Exercise: comparing mean nearest-neighbour distance and formation energy across crystals of space group R32

Using MACE-MPA-0+D3(BJ) as implemented in MACE, the mean nearest-neighbour distance and formation energy were calculated for 10 crystals of space group R32. The results are shown below. The mean atomic mass is taken from the formula, not computed in the calculations.

<table>
<tr><th>crystal</th><th>mean nearest-neighbour distance (Å)</th><th>mean atomic mass (u)</th><th>formation energy (eV/atom)</th></tr>
<tr><td>Na2NbAsO6</td><td>1.862</td><td>31</td><td>−1.7275</td></tr>
<tr><td>MgSiO3</td><td>1.842</td><td>20</td><td>−2.8695</td></tr>
<tr><td>Si2GePb3Cl18</td><td>2.348</td><td>58</td><td>−1.1965</td></tr>
<tr><td>Y2ZrPbO6</td><td>2.135</td><td>57</td><td>−2.9508</td></tr>
<tr><td>Mg3Zn3Se4O2</td><td>2.254</td><td>51</td><td>−1.0023</td></tr>
<tr><td>RbLiTa2O6</td><td>2.109</td><td>55</td><td>−2.7677</td></tr>
<tr><td>KLiBi2O6</td><td>2.155</td><td>56</td><td>−1.3324</td></tr>
<tr><td>AlGaSe3</td><td>2.513</td><td>67</td><td>−0.6266</td></tr>
<tr><td>BaSc2TiO6</td><td>1.989</td><td>37</td><td>−3.2338</td></tr>
<tr><td>LuAlO3</td><td>1.992</td><td>50</td><td>−3.4590</td></tr>
</table>

- The formation energy ranges from −3.4590 eV/atom for LuAlO3 up to −0.6266 eV/atom for AlGaSe3.
- On the whole, a higher formation energy goes with a larger mean nearest-neighbour distance in this table.
- Not every pair follows this. Although Na2NbAsO6 has a higher formation energy than Y2ZrPbO6 (−1.7275 eV/atom against −2.9508 eV/atom), its mean nearest-neighbour distance is smaller (1.862 Å against 2.135 Å).